### Crystals that contain mercury and their calculated mean nearest-neighbour distance and formation energy

We calculated the mean nearest-neighbour distance and formation energy of 10 crystals that contain mercury with PBEsol, using VASP, and the results are collected in the following table. The mean atomic mass is not a calculated quantity but follows directly from the chemical formula.

| crystal | mean nearest-neighbour distance (Å) | formation energy (eV/atom) | mean atomic mass (u) |
|---|---|---|---|
| Hg3PClO4 (P2_13) | 1.916 | -1.195 | 81.4 |
| ZnCdHg2S4 (Pm) | 2.432 | -0.427 | 88.4 |
| ZnCd4HgTe3Se3 (Cm) | 2.643 | -0.400 | 111.3 |
| Cd3HgPb2Te4Se2 (Cm) | 2.746 | -0.327 | 135.0 |
| BaHg2AsP (P4mm) | 2.776 | -0.313 | 128.9 |
| Cd2Hg2Te3S (Pm) | 2.678 | -0.262 | 130.1 |
| InHgPt (P3m1) | 2.746 | -0.226 | 170.2 |
| MgHg2 (I4/mmm) | 2.920 | -0.222 | 141.8 |
| CdCu4HgSn2Te8 (Amm2) | 2.618 | -0.143 | 114.1 |
| Hg2TeS (P3m1) | 2.618 | -0.113 | 140.2 |

The largest mean nearest-neighbour distance in the table is that of MgHg2, at 2.920 Å, whereas Hg3PClO4, at 1.916 Å, has the smallest. Crystals with a larger mean nearest-neighbour distance tend to have a higher mean atomic mass as well.

One departure from the trend involves BaHg2AsP and Hg2TeS: BaHg2AsP has the larger mean nearest-neighbour distance of the two (2.776 Å versus 2.618 Å) but the lower mean atomic mass (128.9 u versus 140.2 u). A similar mean nearest-neighbour distance does not imply a similar mean atomic mass, as BaHg2AsP (2.776 Å, 128.9 u) and InHgPt (2.746 Å, 170.2 u) show.